Listed here are 12 crystals of space group C2/m with their maximum atomic spin moments, as calculated with PBE in VASP 6.6.1. The mean atomic mass in the table is not a result of the calculations. It follows directly from the formula.

| crystal | max. spin moment of an atom (μB) | mean atomic mass (u) |
|---|---|---|
| Sc2CoSi2 | 0.0 | 41.0 |
| V6O13 | 1.0 | 27.0 |
| FeNiO2 | 3.4 | 36.6 |
| Sr3Mg2Ni8Sn | 0.0 | 64.3 |
| La3Re2O10 | 0.2 | 63.3 |
| Zn13Fe | 0.8 | 64.7 |
| Ca3FeSi2B | 1.5 | 34.7 |
| Zr4Fe3Mo5 | 1.6 | 84.3 |
| Li3V2SbO6 | 1.9 | 28.4 |
| Ca2Mn2SbAs2 | 3.6 | 65.9 |
| MnCr2AuO4 | 3.8 | 52.5 |
| Nb6Co11B5 | 1.3 | 57.3 |

In this table the maximum atomic spin moment and the mean atomic mass show no clear relation.